Calculations with PET-OMat-S, run in UPET, gave the shear modulus, elastic constant C44 and elastic constant C12 of 13 crystals that contain manganese, which are listed in the table. The results did not tell us which of these crystals can actually be made, and some of them have so far existed only on paper.

```
crystal              shear modulus (GPa)  C44 (GPa)  C12 (GPa)
Mn2Ni3Ir3 (P4mm)                  121.63      163.3        135
Ti2VMn4W (R-3m)                    94.38      119.5        138
MnFe2CoNi8 (P4/mmm)                91.78      132.4        131
MnFe2Ni (P4mm)                     91.52      139.4        -39
TiMnCo2 (Heusler)                  86.17      104.2        105
MnCoNi3Pt3 (P-4m2)                 82.51      104.8        151
MnFeCoSn (F-43m)                   70.71      107.9        137
Mn2PdRh (P4/mmm)                   65.79       85.4        104
Mn4Sn2CN (P-3m1)                   56.06       44.5        105
MnNi (CsCl type)                   49.12       98.5        150
Hf2MnZnO6 (R3)                     44.17       29.3        145
Mn3Zn2In (P4/mmm)                  42.09       76.7         42
MnCrSe2 (P-3m1)                    27.27       30.7         23
```

The shear modulus ranged from 27.27 GPa for MnCrSe2 to 121.63 GPa for Mn2Ni3Ir3, so these two crystals had the lowest and the highest shear modulus in the set. The elastic constant C44 and the shear modulus mostly rose together: crystals with a higher elastic constant C44 generally showed a higher shear modulus. The tendency did not hold for MnFe2Ni and Ti2VMn4W. Although the elastic constant C44 of MnFe2Ni was higher (139.4 GPa, compared with 119.5 GPa), its shear modulus came out lower (91.52 GPa, compared with 94.38 GPa). The 5 crystals that contain nickel had a mean shear modulus of 87.31 GPa, against 60.83 GPa for the remaining crystals.